## Data set: minimum direct gap and effective hole mass of crystals of four elements

The table below collects the minimum direct gap and effective hole mass for 8 crystals of four elements. Every value comes from a PBE+D3 calculation carried out in CP2K. The geometries come from an earlier relaxation with PBEsol and were kept as they were for the present calculations.

```
crystal      structure  minimum direct gap (eV)  hole mass (mₑ)
GaIn5As2P4          P1                    0.443           0.107
CsKPb2Br6       P4/mmm                    1.389           0.126
Mg2ZnHg2Te5         Cm                    0.692           0.171
Al5SbAs3P          R3m                    0.721           0.288
Na2LuAgI6        Fm-3m                    2.169           0.458
K2LuAgI6         Fm-3m                    2.296           0.470
Rb2LuAgI6        Fm-3m                    2.295           0.476
Cs2LuAgI6        Fm-3m                    2.303           0.487
```

Looking at the effective hole mass and the minimum direct gap side by side, the two tend to increase together: a larger effective hole mass mostly comes with a larger minimum direct gap. One departure from this trend is Mg2ZnHg2Te5: its effective hole mass of 0.171 mₑ is larger than that of CsKPb2Br6 (0.126 mₑ), yet its minimum direct gap, 0.692 eV, is smaller than the 1.389 eV of CsKPb2Br6. Among the crystals listed, the largest minimum direct gap belongs to Cs2LuAgI6 (2.303 eV) and the smallest minimum direct gap to GaIn5As2P4 (0.443 eV).